## Computed outward shift of the neighbours, maximum gap near the Fermi level and defect formation energy for a set of point defects in crystals that contain antimony

For 10 point defects in crystals that contain antimony, the table reports the outward shift of the neighbours, maximum gap near the Fermi level and defect formation energy. All entries come from PBE calculations that we run in VASP.

```
crystal	crystal structure	defect	mean outward shift of neighbours (Å)	max. gap near the Fermi level (eV)	defect formation energy (eV)
Al3SbAs2	P3m1	Al-on-As antisite (site 4 of 4), cell of 36 atoms	0.056	0.28	3.2
Li3SbTe4	P-43m	Li vacancy, cell of 31 atoms	0.131	0.63	2.7
GaInSb2	R3m	Sb vacancy (next to 3 Ga and 1 In), cell of 27 atoms	0.141	0.23	2.4
Mg6SbAs3	Cm	Mg vacancy (site 6 of 6), cell of 29 atoms	0.046	0.73	2.0
Al2SbAs	R3m	Sb-on-Al antisite (next to 3 As and 1 Sb), cell of 28 atoms	0.261	0.68	1.7
Zr2Co2SbP	R3m	Co vacancy (next to 1 P, 3 Sb and 4 Zr), cell of 23 atoms	-0.038	0.81	1.5
Al2In2Sb3As	Pmm2	As-on-Al antisite (next to 2 As and 2 Sb), cell of 32 atoms	0.101	0.40	1.3
Bi3SbTe4SeS	–	Sb-on-Bi antisite (next to 1 Se and 5 Te), sheet, cell of 20 atoms	-0.036	0.79	0.2
Al3SbAsP	P3m1	As-on-P antisite, cell of 24 atoms	0.060	0.51	0.1
Al3Ga2Sb5	Cm	Al-on-Ga antisite (site 2 of 2), cell of 30 atoms	0.004	0.68	0.0
```

- The maximum gap near the Fermi level and the outward shift of the neighbours run in opposite directions: where the maximum gap near the Fermi level is larger, the outward shift of the neighbours is usually smaller.
- Compared with the Al-on-As antisite in Al3SbAs2, the Sb-on-Al antisite in Al2SbAs has a larger maximum gap near the Fermi level (0.68 eV against 0.28 eV), yet a larger outward shift of the neighbours (0.261 Å against 0.056 Å), contrary to the trend.
- The largest outward shift of the neighbours belongs to the Sb-on-Al antisite in Al2SbAs (0.261 Å) and the smallest outward shift of the neighbours to the Co vacancy in Zr2Co2SbP (-0.038 Å).

The defects carry no charge, and we compute their energies with the pure elements as the reservoir for exchanged atoms.